Comparing degree of spin polarisation near the Fermi level and maximum atomic spin moment across crystals that contain iron

Here, 11 crystals that contain iron are listed with their degree of spin polarisation near the Fermi level and maximum atomic spin moment. Each value was computed with PBEsol in VASP.

| crystal | degree of spin polarisation (%) | max. spin moment of an atom (μB) |
|---|---|---|
| MnFe4Pt5 (P2/m) | 24 | 3.44 |
| Al3FeCo2Ni2 (I4mm) | 23 | 2.76 |
| FeCo7 (P4/mmm) | 65 | 2.54 |
| FeCo5 (Cm) | 52 | 2.39 |
| Fe2Ni5 (R-3m) | 58 | 2.36 |
| ScFeO3 (R3m) | 65 | 2.26 |
| Fe3Mo3Sn2 (R-3m) | 19 | 2.25 |
| MgFeO3 (R-3) | 100 | 1.69 |
| TiGa5Fe2 (I4/mmm) | 60 | 1.56 |
| Ce2AlFeO6 (Fm-3m) | 100 | 0.73 |
| Fe2CS (Pmc2_1) | 5 | 0.37 |

Of all crystals in the table, MnFe4Pt5 has the largest maximum atomic spin moment, at 3.44 μB. Fe2CS has the smallest maximum atomic spin moment, at 0.37 μB. Knowing the degree of spin polarisation near the Fermi level of a crystal in this table does not help much to guess its maximum atomic spin moment.